## On the band gap and ionisation energy of films with (010) faces that contain oxygen

Calculated values of the band gap and ionisation energy are given below for 11 films with (010) faces that contain oxygen. They were obtained with HSE06@PBE, using GPAW 26.7.0. The crystal structures had been relaxed beforehand with PBEsol.

```
crystal,crystal structure,film,band gap (eV),ionisation energy (eV)
Li2ZnGeO4(010),C2/m,4.4 Å,3.384,6.8
Al2SiGeO7(010),Cm,7.8 Å,4.743,8.8
HfO2(010),P2_1/c,7.8 Å,3.360,4.9
NbGaO4(010),Cmmm,6.7 Å,4.842,8.5
SiGeN2O(010),Cc,11.3 Å,3.888,7.5
Cd2SnO4(010),–,"10 Å, Cd at the surface",2.020,7.1
Zn2CdO3(010),Imm2,20.0 Å,1.722,7.5
LaNbO4(010),C2/c,11.4 Å,5.682,8.1
Pb3C3S2O7(010),–,"8 Å, S at the surface",3.284,6.3
AlHO2(010),Pnma,7.1 Å,5.689,7.9
Li2TaNbO6(010),Amm2,6.6 Å,5.974,9.0
```

The band gap tends to be larger where the ionisation energy is higher. An exception is provided by Al2SiGeO7(010) and AlHO2(010). The ionisation energy is higher for Al2SiGeO7(010), at 8.8 eV compared with 7.9 eV, yet the band gap of Al2SiGeO7(010) is smaller, at 4.743 eV compared with 5.689 eV. A further exception is provided by Zn2CdO3(010) and HfO2(010). The higher ionisation energy is found for Zn2CdO3(010) (7.5 eV against 4.9 eV), yet its band gap of 1.722 eV is smaller than the 3.360 eV obtained for HfO2(010). When the 3 crystals that contain niobium are taken separately, their ionisation energies average 8.5 eV. The other crystals average 7.1 eV. Among the crystals listed, Li2TaNbO6(010) has the highest ionisation energy, at 9.0 eV, whereas the lowest ionisation energy, 4.9 eV, belongs to HfO2(010).